# Results for crystals of space group Fm-3m: maximum zone-centre phonon frequency without LO shift, minimum optical phonon frequency and volume per atom

Calculations with SevenNet-l3i5, carried out in SevenNet 0.13.0, provide the maximum zone-centre phonon frequency without LO shift, minimum optical phonon frequency and volume per atom of the 11 crystals of space group Fm-3m listed below.

```
crystal    max. phonon at Γ, no LO shift (cm⁻¹)  min. optical phonon at Γ (cm⁻¹)  volume per atom (Å³)
La2TiNiS6                                   484                           -148.7                20.306
Tl3IrF6                                     493                            -83.0                20.240
NbW3                                        147                            138.1                16.698
TiPd7                                       237                            -91.3                15.364
Ba2ScSnO6                                   681                             82.1                14.894
TiRh7                                       242                             46.3                14.285
Ba2TiNbO6                                   620                            109.0                13.745
MgCd2TeO6                                   808                           -276.7                12.305
CaTi2GeO6                                   890                           -240.4                11.735
Ca2NbAlO6                                   864                           -189.4                11.689
TaAlGe2O6                                   911                           -262.1                11.469
```

In general, crystals with a larger volume per atom have a lower maximum zone-centre phonon frequency without LO shift, although the relation is not strict. The tendency is not followed by La2TiNiS6 and NbW3. Here La2TiNiS6 has the larger volume per atom, 20.306 Å³ compared with 16.698 Å³, while its maximum zone-centre phonon frequency without LO shift of 484 cm⁻¹ is higher than the value of 147 cm⁻¹ for NbW3. The results for Tl3IrF6 and TiPd7 do not follow the tendency either. Tl3IrF6 shows the larger volume per atom of the two (20.240 Å³ compared with 15.364 Å³), whereas its maximum zone-centre phonon frequency without LO shift, at 493 cm⁻¹, is higher than the value of 237 cm⁻¹ obtained for TiPd7. Of the crystals in the table, La2TiNiS6 has the largest volume per atom, at 20.306 Å³, and TaAlGe2O6 has the smallest, at 11.469 Å³. A mean volume per atom of 12.639 Å³ is obtained for the 6 crystals that contain oxygen, against 17.379 Å³ for all others.

The phonon frequencies below follow the usual convention, in which an imaginary frequency is reported as a negative value. Where one appears, the structure is not stable in the form considered.